**The electron affinity and band gap of films with (100) faces**

What follows is a table of 20 films with (100) faces, each given with its electron affinity and band gap. None of these figures was measured: they come from calculations with r2SCAN, carried out in VASP.

| crystal | crystal structure | film | electron affinity (eV) | band gap (eV) |
|---|---|---|---|---|
| Al2Ga3Sb4As(100) | Imm2 | 6.4 Å | 4.73 | 0.2 |
| SnPbTeSe(100) | P4/nmm | 6.6 Å | 3.96 | 0.4 |
| In3Sb2As(100) | I-4m2 | 6.8 Å | 4.38 | 0.4 |
| MgNb2S4(100) | Pnnm | 5.7 Å | 3.69 | 0.5 |
| In3As2N(100) | I-4m2 | 4.1 Å | 4.32 | 0.5 |
| Cs2PdI6(100) | I4/mmm | 18.5 Å | 5.47 | 0.7 |
| CsCrCl3(100) | C2/m | 12.4 Å | 2.71 | 0.9 |
| In2AsN(100) | Pmn2_1 | 5.8 Å | 4.46 | 0.9 |
| Au4IN(100) | I-4m2 | 7.2 Å | 3.69 | 1.0 |
| ZrGeO4(100) | Cmmm | 9.8 Å | 6.80 | 1.1 |
| AlGa4Sb5(100) | Imm2 | 4.3 Å | 3.82 | 1.3 |
| NaMgSb(100) | P4/nmm | 11.5 Å | 3.03 | 1.3 |
| BaTeS2(100) | P-42_1m | 10.8 Å | 4.00 | 1.3 |
| K2S3(100) | Cmc2_1 | 14.3 Å | 3.22 | 1.7 |
| Zn5TeS4(100) | I-4m2 | 7.8 Å | 3.38 | 1.9 |
| BaLi2GeS4(100) | I-42m | 13.4 Å | 3.74 | 2.6 |
| Li2GeO3(100) | Cmc2_1 | 14.5 Å | 2.01 | 4.5 |
| ScTaO4(100) | I-4m2 | 3.9 Å | 2.97 | 4.7 |
| ZrO2(100) | C2/m | 19.0 Å | 2.48 | 4.8 |
| SiO2(100) | P4_12_12 | 7.6 Å | 1.79 | 6.5 |

- Where the electron affinity is larger, the band gap is generally smaller.
- The trend fails for ZrGeO4(100) against SnPbTeSe(100): ZrGeO4(100) leads in electron affinity (6.80 eV against 3.96 eV), but its band gap is larger (1.1 eV against 0.4 eV).
- The comparison of BaLi2GeS4(100) with CsCrCl3(100) yields a further exception. Here BaLi2GeS4(100) shows the larger electron affinity, 3.74 eV against 2.71 eV for CsCrCl3(100), and still its band gap is larger, namely 2.6 eV rather than 0.9 eV.
- Among these crystals, ZrGeO4(100) has the largest electron affinity, at 6.80 eV, and SiO2(100) the smallest, at 1.79 eV.